Below you'll find maximum zone-centre phonon frequency without LO shift, Debye temperature and minimum optical phonon frequency of 15 crystals of space group Pmmm, as calculated with PET-OMat-S in UPET 0.3.1.

```
crystal     max. phonon at Γ, no LO shift (cm⁻¹)  elastic Debye temperature (K)  min. optical phonon at Γ (cm⁻¹)
WSi2GeO8                                     910                         668.81                             -203
HfV3O8                                       820                         636.72                               35
Al4NiCu2Ag                                   347                         328.84                               37
Sc2AlGaN4                                    690                         828.67                               41
CuAuPd4Sn2                                   184                         232.69                               45
KHf2FeO6                                     710                         407.67                               56
Zr3Hf                                        168                         228.59                               67
Hf2GaRh                                      189                         195.89                               75
FePdPt2                                      215                         319.96                               88
Ni3Au                                        251                         307.35                              109
MnFeNi5Pt                                    279                         429.75                              117
Fe2CoAg                                      253                         314.14                              126
NiRu3                                        225                         509.66                              136
TaCoNiRu                                     250                         422.54                              139
Zr2TiMoB8                                    790                         914.07                              175
```

By and large, the Debye temperature is higher for crystals whose maximum zone-centre phonon frequency without LO shift is higher. Al4NiCu2Ag goes against this: its maximum zone-centre phonon frequency without LO shift is higher than that of NiRu3 (347 cm⁻¹ against 225 cm⁻¹), yet its Debye temperature is lower, 328.84 K against 509.66 K. Of all entries, Zr2TiMoB8 shows the highest Debye temperature, 914.07 K, and Hf2GaRh the lowest, 195.89 K.

If you see a negative value among the phonon frequencies, it stands for an imaginary frequency. So the structure in this form is not stable.